## Calculated elastic constant C33 and minimum optical phonon frequency of crystals of space group R-3m that contain cobalt

The elastic constant C33 and minimum optical phonon frequency of 13 crystals of space group R-3m that contain cobalt were calculated with UPET 0.3.1 at the PET-OMat-S level and are collected in the table.

```
crystal,C33 (GPa),min. optical phonon at Γ (cm⁻¹)
MgCoO2,301.12,219
TiAl4Co,140.64,163
TaAl4Co,165.06,135
AlCoNi2,357.85,104
Ti3Co4Pt,282.55,101
Co4Rh,360.63,82
CoRuMo4,306.41,72
Fe2CoPd,315.96,67
Co3Ag3Sn2,164.86,58
Co3Pb2,89.40,39
CoPt3Si8,204.14,20
Co4PdPt,256.22,-77
CoCuW4,207.02,-84
```

- The highest minimum optical phonon frequency belongs to MgCoO2 (219 cm⁻¹), the lowest minimum optical phonon frequency to CoCuW4 (−84 cm⁻¹).
- In this table there is no clear relation between elastic constant C33 and minimum optical phonon frequency.
- For MgCoO2 and CoRuMo4 the elastic constant C33 is almost equal (301.12 GPa, 306.41 GPa), whereas the minimum optical phonon frequency is 219 cm⁻¹ for one and 72 cm⁻¹ for the other.

Negative entries in the phonon table are imaginary frequencies. They show that the structure is not stable as it stands.